# Data on electron affinity and band gap for films with (110) faces

This table gives the electron affinity and band gap of 9 films with (110) faces. Every value was computed with PBEsol using GPAW.

| crystal | crystal structure | film | electron affinity (eV) | band gap (eV) |
|---|---|---|---|---|
| SiO2(110) | C222_1 | 8.7 Å | 3.1 | 5.2 |
| NaC(110) | I4_1/acd | 11.8 Å | 1.8 | 3.1 |
| Rb4HCl3(110) | P4/mmm | 16.1 Å | 0.9 | 3.0 |
| MgO(110) | rock salt | 17.9 Å | 2.5 | 2.2 |
| C(110) | diamond | 13.8 Å, H-capped | 1.0 | 2.0 |
| AlAs(110) | zinc blende | 12.0 Å | 4.4 | 0.9 |
| GaCuS2(110) | I-42d | 5.6 Å | 4.7 | 0.9 |
| Mg2Sn(110) | antifluorite | 9.5 Å | 3.5 | 0.3 |
| BP(110) | zinc blende | 16.0 Å | 5.2 | 0.3 |

Across the table, band gap mostly falls as electron affinity increases, so a larger electron affinity tends to mean a smaller band gap. For SiO2(110) (electron affinity 3.1 eV, band gap 5.2 eV) and C(110) (electron affinity 1.0 eV, band gap 2.0 eV), the tendency fails: the larger electron affinity belongs to SiO2(110), yet its band gap is larger.